# Sheets that contain tellurium compared by energy above the bulk and layer spacing

Listed here are 7 sheets that contain tellurium with their energy above the bulk and layer spacing, all calculated at the r2SCAN+D4 level using VASP 6.6.1.

```
crystal           form  energy above the bulk (J/m²)  layer spacing (Å)
BiTeI         2 layers                          0.21               7.12
Bi2Te3        2 layers                          0.25              10.57
Bi2Sb2Te3Se3  2 layers                          0.26              10.11
BiSbTe3       3 layers                          0.26              10.48
Sb2TeSe2      3 layers                          0.27               9.91
In2Te3        3 layers                          0.28               9.84
Sb2TeSeS      2 layers                          0.33               9.83
```

The layer spacing ranges from 7.12 Å for BiTeI to 10.57 Å for Bi2Te3. Knowing the energy above the bulk of a crystal here says little about its layer spacing.